### Survey of crystals of space group Pm that contain selenium: formation energy, lattice parameter b and volume per atom

For 9 crystals of space group Pm that contain selenium, the formation energy, lattice parameter b and volume per atom were calculated with PBE+D3(BJ), using VASP. The table collects the results.

```
crystal     formation energy (eV/atom)  b (Å)  volume per atom (Å³)
Sb2Te2Se                         -0.17   4.19                  29.8
Sn4TeSe5S2                       -0.36   3.82                  25.6
Zr3SnSe6S2                       -1.13   3.72                  24.2
TiSnTe2Se2                       -0.53   3.70                  26.7
ZrTiTe2Se2                       -1.00   3.68                  24.7
Ta2Pt2Se7S                       -0.54   3.55                  20.6
ReWTe3Se                         -0.09   3.38                  23.4
WMoTeSe2S                        -0.57   3.30                  20.5
Re3SnSe2S6                       -0.30   3.18                  19.1
```

The lattice parameter b and the volume per atom tend to rise together: a larger lattice parameter b usually comes with a larger volume per atom. Sn4TeSe5S2 and TiSnTe2Se2 go against the tendency. With 3.82 Å against 3.70 Å, the lattice parameter b of Sn4TeSe5S2 is larger, while its volume per atom, 25.6 Å³, is smaller than that of TiSnTe2Se2, 26.7 Å³. Of all entries, Sb2Te2Se shows the largest lattice parameter b and Re3SnSe2S6 the smallest lattice parameter b.